In this exercise we examine 15 films with (010) faces that contain sulfur. The table reports their ionisation energy, electron affinity and band gap, each calculated with r2SCAN as implemented in VASP 6.6.1. Before these calculations, the structures were relaxed with a different method, PBE.

```
crystal         crystal structure    film  ionisation energy (eV)  electron affinity (eV)  band gap (eV)
Pb5TeS4(010)                 C2/m   4.3 Å                   4.956                   3.070           1.89
Ge3TeSeS(010)                  Cm   8.0 Å                   5.106                   4.226           0.88
SnS(010)                     Pnma   6.0 Å                   5.317                   4.339           0.98
CuAsS(010)                   Pnma   5.7 Å                   5.107                   4.005           1.10
NaBiS2(010)                  Fdd2   8.8 Å                   5.195                   3.725           1.47
SnPbTeS(010)                   Cm   8.8 Å                   4.726                   3.546           1.18
GaCuSeS(010)                   Cc   7.8 Å                   5.396                   3.967           1.43
Ge2TeS(010)                    Cm   8.1 Å                   5.136                   4.015           1.12
BaSeS(010)                     Cc   7.4 Å                   3.942                   2.582           1.36
SnPb2SeS2(010)                 Cm   6.4 Å                   4.585                   3.842           0.74
Na2S(010)                    Pnma  10.8 Å                   4.288                   1.911           2.38
Mg2TeS(010)                    Cm  10.8 Å                   5.885                   3.026           2.86
GeSnTeS(010)                   Cm   8.4 Å                   4.920                   3.914           1.01
BiSI(010)                    Pnma   6.2 Å                   5.832                   3.984           1.85
Pb6SeS5(010)                 C2/m  12.8 Å                   4.759                   3.352           1.41
```

Of the crystals in the table, Mg2TeS(010) has the largest band gap, at 2.86 eV, and SnPb2SeS2(010) the smallest, at 0.74 eV. In most cases, the crystals whose electron affinity is larger are those whose band gap is smaller. One exception is Ge2TeS(010). Its electron affinity of 4.015 eV exceeds the 3.842 eV of SnPb2SeS2(010), while its band gap, at 1.12 eV, is larger than that of SnPb2SeS2(010), at 0.74 eV. For Pb5TeS4(010) and Mg2TeS(010), the electron affinities are nearly equal (3.070 eV, 3.026 eV), whereas the band gaps, 1.89 eV and 2.86 eV, differ markedly.